Band gap and lattice parameter b of crystals of space group Imm2 that contain germanium

The table below lists the band gap and lattice parameter b of 8 crystals of space group Imm2 that contain germanium. I calculated all values with HSE06 in the unnamed plane-wave code.

| crystal | band gap (eV) | b (Å) |
|---|---|---|
| Ge5C | 0.000 | 11.2701 |
| W4Si7Ge | 0.000 | 9.1104 |
| W4Si3Ge5 | 0.000 | 9.2639 |
| Zr3Mn3Ir3Si2Ge | 1.734 | 13.0111 |
| Ag2GeTeS2 | 0.995 | 12.0654 |
| SiGe5 | 0.958 | 11.9619 |
| Zr3Mn3Ir3SiGe2 | 1.569 | 13.0640 |
| W4SiGe7 | 0.000 | 9.3421 |

Among the 3 crystals that contain tungsten, the band gap averages 0.000 eV. The remaining crystals average 1.051 eV. I see a tendency for band gap and lattice parameter b to go up together, with some exceptions. Among the exceptions I count Zr3Mn3Ir3Si2Ge and Zr3Mn3Ir3SiGe2. Here the crystal with the larger band gap, Zr3Mn3Ir3Si2Ge (1.734 eV against 1.569 eV), has the smaller lattice parameter b (13.0111 Å against 13.0640 Å).

Keep in mind that these calculations say nothing about whether each crystal can actually be made. Some are known only on paper.